Maximum shift of a host atom, outward shift of the neighbours and defect formation energy of point defects in crystals that contain molybdenum

We start from a table of 8 point defects in crystals that contain molybdenum. The columns give the maximum shift of a host atom, outward shift of the neighbours and defect formation energy, which were obtained from PBEsol calculations run in Quantum ESPRESSO.

| crystal | crystal structure | defect | max. shift of a host atom (Å) | mean outward shift of neighbours (Å) | defect formation energy (eV) |
|---|---|---|---|---|---|
| TaW6Mo | P2/m | Mo-on-Ta antisite, cell of 32 atoms | 0.02 | -0.02 | 0.2 |
| NbMo2 | CdI2 type | Mo-on-Nb antisite, cell of 27 atoms | 0.03 | -0.02 | -0.1 |
| GaMo2C | P6_3/mmc | Ga vacancy, cell of 31 atoms | 0.04 | 0.00 | 2.2 |
| BaMoO3 | cubic perovskite | Ba vacancy, cell of 34 atoms | 0.04 | 0.02 | 3.5 |
| Mo3Si | Pm-3n | Si-on-Mo antisite, cell of 32 atoms | 0.07 | -0.01 | 2.5 |
| WMo2Si6 | C222 | W vacancy, cell of 35 atoms | 0.13 | -0.08 | 2.7 |
| MoP | WC type | Mo-on-P antisite, +2.4% biaxial strain in the (0001) plane, cell of 36 atoms | 0.29 | 0.12 | 6.0 |
| WMoO6 | P4/n | W vacancy, cell of 31 atoms | 1.78 | -0.42 | 16.8 |

The largest outward shift of the neighbours in the table belongs to the Mo-on-P antisite in MoP (0.12 Å). The smallest belongs to the W vacancy in WMoO6 (-0.42 Å). Comparing maximum shift of a host atom with outward shift of the neighbours, we find no clear relation between the two in this table. The mean outward shift of the neighbours is -0.17 Å for the 3 crystals that contain tungsten and 0.02 Å for those that do not. These are neutral defects, and the energies count atoms as exchanged with the pure elements.